**Crystals of three elements: maximum zone-centre phonon frequency without LO shift, Fermi velocity and volume per atom**

This table collects calculated values for 10 crystals of three elements. The properties shown are maximum zone-centre phonon frequency without LO shift, Fermi velocity and volume per atom, and every value comes from LDA calculations in SIESTA.

| crystal | structure | max. phonon at Γ, no LO shift (cm⁻¹) | mean Fermi velocity (×10⁵ m/s) | volume per atom (Å³) |
|---|---|---|---|---|
| CuSiN2 | P-6m2 | 836.07 | 5.83 | 10.3 |
| V2CN | P4/mmm | 635.80 | 4.77 | 8.5 |
| Sn2NCl | P-4m2 | 449.25 | 4.28 | 20.8 |
| TiNiSi2 | P4/mmm | 425.81 | 4.25 | 12.1 |
| TiTaSi2 | P-6m2 | 425.20 | 6.65 | 14.8 |
| Pb2NCl | P-4m2 | 402.30 | 3.42 | 24.8 |
| TaCo2Rh | P4/mmm | 263.74 | 3.17 | 12.2 |
| TaCo2Ru | P4/mmm | 246.32 | 3.36 | 12.2 |
| Na2InPb | F-43m | 158.33 | 6.80 | 25.6 |
| CdAuSb | half-Heusler | 134.09 | 9.49 | 22.7 |

Of all the crystals in the table, CuSiN2 has the highest maximum zone-centre phonon frequency without LO shift, at 836.07 cm⁻¹, and CdAuSb has the lowest maximum zone-centre phonon frequency without LO shift, at 134.09 cm⁻¹. In this table, a higher maximum zone-centre phonon frequency without LO shift mostly comes with a smaller volume per atom. We should read this as a tendency, since not every pair of crystals follows it. Sn2NCl does not follow this pattern. Its maximum zone-centre phonon frequency without LO shift of 449.25 cm⁻¹ is higher than the 263.74 cm⁻¹ of TaCo2Rh, yet its volume per atom, 20.8 Å³, is larger than that of TaCo2Rh (12.2 Å³). On average, the maximum zone-centre phonon frequency without LO shift is 580.86 cm⁻¹ for the 4 crystals that contain nitrogen and 275.58 cm⁻¹ for all the others. With LDA, calculated volumes are usually a little smaller than measured ones. The densities are therefore slightly too high.